### Calculated values of surface energy and mean nearest-neighbour distance for films with (001) faces

This table collects our MACE-MPA-0 results for the surface energy and mean nearest-neighbour distance of 11 films with (001) faces. We run all calculations in MACE.

```
crystal       crystal structure    film  surface energy (J/m²)  mean nearest-neighbour distance (Å)
TaNiB2(001)                Pnma   8.1 Å                   2.95                                1.980
MoP4(001)                  C2/c   8.2 Å                   0.94                                2.231
Ni5Pd(001)                 P2/m  12.2 Å                   2.40                                2.493
W2MoSi6(001)               C222   6.6 Å                   1.79                                2.560
MgS(001)              rock salt  15.5 Å                   0.38                                2.572
Cu2AgSn(001)               Cmcm   8.8 Å                   0.71                                2.707
AuPt3(001)                 C2/c   6.9 Å                   1.29                                2.779
NaBiSe2(001)              Fd-3m  12.1 Å                   0.22                                2.877
Sn(001)                    Cmce   6.5 Å                   0.28                                3.087
SnBi(001)                  Cmce   9.7 Å                   0.26                                3.128
CaBi2(001)                 Cmcm   6.8 Å                   0.50                                3.238
```

The surface energy ranges from 0.22 J/m² for NaBiSe2(001) to 2.95 J/m² for TaNiB2(001). We see mean nearest-neighbour distance and surface energy move in opposite directions in most rows: a crystal with a larger mean nearest-neighbour distance usually has a lower surface energy. The tendency does not hold for CaBi2(001) and NaBiSe2(001). Although CaBi2(001) has the larger mean nearest-neighbour distance of the two, 3.238 Å against 2.877 Å, its surface energy of 0.50 J/m² is higher than the 0.22 J/m² of NaBiSe2(001).